Minimum direct gaps of crystals that contain aluminium

Logged here are 12 crystals that contain aluminium with their minimum direct gaps, computed at the vdW-DF level using SIESTA 5.4.2. The geometries used here come from an earlier relaxation with PBEsol. The mean atomic mass is not a calculated result. It follows directly from the formula.

\begin{tabular}{lrr}
\hline
crystal & minimum direct gap (eV) & mean atomic mass (u) \\
\hline
ScAl3O6 (R3) & 5.336 & 22 \\
ScAlO3 (Pnma) & 3.675 & 24 \\
ScAlO3 (R32) & 4.555 & 24 \\
Sc2AlN3 (P-3m1) & 1.950 & 26 \\
AlGa2BN4 (Pm) & 3.199 & 29 \\
BaTiAl2O6 (R32) & 1.658 & 34 \\
AlGa2N3 (Cm) & 2.859 & 35 \\
ScAlGaInO6 (R3) & 3.317 & 35 \\
LaAlO3 (Imma) & 4.054 & 43 \\
BaAlSiH (P3m1) & 1.287 & 48 \\
AlGaIn2P4 (Cm) & 1.392 & 56 \\
AlGa3SbAs3 (Cm) & 0.499 & 73 \\
\hline
\end{tabular}

The minimum direct gap is largest for ScAl3O6 (5.336 eV) and smallest for AlGa3SbAs3 (0.499 eV). Where the minimum direct gap is larger, the mean atomic mass is mostly lower, though not in every case. Compare LaAlO3 and Sc2AlN3. Although LaAlO3 has the larger minimum direct gap (4.054 eV, with 1.950 eV for Sc2AlN3), its mean atomic mass is higher, at 43 u against 26 u. Averaged over the 6 crystals that contain oxygen, the minimum direct gap is 3.766 eV. For the remainder the average is 1.864 eV.